This table covers 9 crystals that contain boron. Its columns hold the density and mean nearest-neighbour distance, which we obtain from LDA calculations in GPAW. We obtain the mean atomic mass from the formula alone, not from the calculations.

```json
[
  {"crystal": "AlB3As2N2", "structure": "Pmm2", "mean atomic mass (u)": 29.7, "density (g/cm³)": 3.80, "mean nearest-neighbour distance (Å)": 1.6168},
  {"crystal": "CuBO2", "structure": "I-42d", "mean atomic mass (u)": 26.6, "density (g/cm³)": 5.71, "mean nearest-neighbour distance (Å)": 1.6268},
  {"crystal": "YB2C2", "structure": "P4/mbm", "mean atomic mass (u)": 26.9, "density (g/cm³)": 4.61, "mean nearest-neighbour distance (Å)": 1.7326},
  {"crystal": "GeB4", "structure": "R-3m", "mean atomic mass (u)": 23.2, "density (g/cm³)": 4.15, "mean nearest-neighbour distance (Å)": 1.8383},
  {"crystal": "CaB6", "structure": "Pm-3m", "mean atomic mass (u)": 15.0, "density (g/cm³)": 2.55, "mean nearest-neighbour distance (Å)": 1.8435},
  {"crystal": "AlBAsN", "structure": "P-6m2", "mean atomic mass (u)": 31.7, "density (g/cm³)": 3.55, "mean nearest-neighbour distance (Å)": 1.8655},
  {"crystal": "TaReB4", "structure": "P-6m2", "mean atomic mass (u)": 68.4, "density (g/cm³)": 12.59, "mean nearest-neighbour distance (Å)": 1.9131},
  {"crystal": "NbGe2B", "structure": "P3m1", "mean atomic mass (u)": 62.2, "density (g/cm³)": 6.38, "mean nearest-neighbour distance (Å)": 2.2747},
  {"crystal": "LaRu3B2", "structure": "P6/mmm", "mean atomic mass (u)": 77.3, "density (g/cm³)": 9.86, "mean nearest-neighbour distance (Å)": 2.3083}
]
```

On the whole, the crystals with the higher mean atomic mass also have the larger mean nearest-neighbour distance. The tendency fails for AlB3As2N2 against CaB6: the mean atomic mass of AlB3As2N2 is higher (29.7 u versus 15.0 u), and still its mean nearest-neighbour distance is smaller (1.6168 Å versus 1.8435 Å). LaRu3B2 has the largest mean nearest-neighbour distance in the table, 2.3083 Å, and AlB3As2N2 has the smallest mean nearest-neighbour distance, 1.6168 Å.